**Worked example: the electron affinity, ionisation energy and band gap of films that contain zinc**

The following table gives calculated values for the electron affinity, ionisation energy and band gap of 7 films that contain zinc. The calculations were carried out in GPAW 26.7.0 with HSE06@PBE. Before these calculations were made, the structures were relaxed with PBEsol.

```
crystal         crystal structure                    film  electron affinity (eV)  ionisation energy (eV)  band gap (eV)
ZnGa2S4(101)                    –   9 Å, S at the surface                   3.832                   7.047          3.215
K4ZnP2(11-20)                R-3m                  11.2 Å                   1.941                   3.163          1.223
Zn3Se2S(110)                    –  12 Å, S at the surface                   3.696                   6.408          2.713
ZnSe2(110)                   Pa-3                   4.4 Å                   3.908                   5.836          1.928
ZnP2(001)                P4_12_12                  18.4 Å                   3.336                   5.462          2.126
LiZnN(110)           half-Heusler                   5.2 Å                   3.314                   4.958          1.644
ZnHgSeS(11-20)                R3m                   8.1 Å                   4.225                   6.333          2.107
```

Of the crystals in the table, ZnHgSeS(11-20) has the largest electron affinity, 4.225 eV, and K4ZnP2(11-20) has the smallest, 1.941 eV. In most cases, a crystal whose electron affinity is larger also has an ionisation energy that is higher. The trend does not hold for ZnSe2(110) and Zn3Se2S(110). Although the electron affinity of ZnSe2(110) is larger (3.908 eV compared with 3.696 eV), its ionisation energy of 5.836 eV is lower than the 6.408 eV of Zn3Se2S(110). ZnHgSeS(11-20) and ZnGa2S4(101) likewise do not follow the pattern. Of the two, ZnHgSeS(11-20) has the larger electron affinity (4.225 eV, compared with 3.832 eV for ZnGa2S4(101)). Its ionisation energy, however, is lower, with 6.333 eV for ZnHgSeS(11-20) and 7.047 eV for ZnGa2S4(101). The 3 crystals that contain selenium have a mean electron affinity of 3.943 eV, while the others have a mean of 3.106 eV.